Crystals of space group P-4m2: elastic constant C11 and transverse speed of sound

We take 19 crystals of space group P-4m2 and compare their elastic constant C11 and transverse speed of sound, calculated with SevenNet-l3i5 using SevenNet 0.13.0.

| crystal | C11 (GPa) | transverse speed of sound (km/s) |
|---|---|---|
| GaInBi2 | 55.5 | 1.195 |
| TiAlSb2 | 55.3 | 1.471 |
| AlGaIn2Sb4 | 60.1 | 1.704 |
| In4Sb3P | 63.3 | 1.734 |
| ZnCuO2 | 161.8 | 1.828 |
| SiGe2Pb | 93.8 | 1.839 |
| Al3AgAs2Se2 | 92.2 | 1.897 |
| CdPbP2 | 84.0 | 1.916 |
| GaInAs2 | 88.8 | 2.227 |
| MnFeNi3Pt3 | 303.5 | 2.248 |
| CdSnP2 | 89.5 | 2.327 |
| Zn5CuO6 | 188.7 | 2.376 |
| VFeNi3Pd3 | 216.2 | 2.511 |
| La2O3 | 163.2 | 2.534 |
| MnCoNi3Pd3 | 228.4 | 2.592 |
| GaInP2 | 116.8 | 2.950 |
| Al2SbP | 102.6 | 2.961 |
| GaInN2 | 258.4 | 3.211 |
| Al4AsP3 | 144.8 | 3.822 |

On the whole, the crystals with a higher transverse speed of sound are also the ones with a higher elastic constant C11. Take Al2SbP and MnFeNi3Pt3: the transverse speed of sound is higher for Al2SbP (2.961 km/s against 2.248 km/s), but the elastic constant C11 is lower (102.6 GPa against 303.5 GPa).